### Results for single layers, band gap and electron affinity

Here are calculated values for 13 single layers, covering band gap and electron affinity, obtained with PBEsol using VASP 6.6.1. These calculations start from structures that had already been relaxed with PBE.

```
crystal    band gap (eV)  electron affinity (eV)
TiSn2Se6             0.0                   5.774
GaCuBr4              0.4                   4.797
TiBrN                0.5                   5.772
BiSb3Te6             0.5                   4.006
GaAuBr4              0.7                   4.839
BiSbTeSe2            0.8                   4.904
GaAgBr4              1.4                   4.792
LiGaBr4              2.1                   4.948
In2TlI3              2.2                   2.781
SiSe2                2.6                   3.341
TlI                  2.7                   2.728
Si2Se3S              2.8                   3.282
SiS2                 3.4                   3.234
```

Crystals with a larger band gap tend to have a smaller electron affinity, though the trend is not strict. This does not hold for LiGaBr4 and BiSb3Te6: the band gap of LiGaBr4 is larger (2.1 eV compared with 0.5 eV), but its electron affinity is larger, 4.948 eV against 4.006 eV. TiSn2Se6 has the largest electron affinity in the table at 5.774 eV, while TlI has the smallest at 2.728 eV. Splitting the table, the 5 crystals that contain bromine come to a mean electron affinity of 5.030 eV, and the others to 3.756 eV.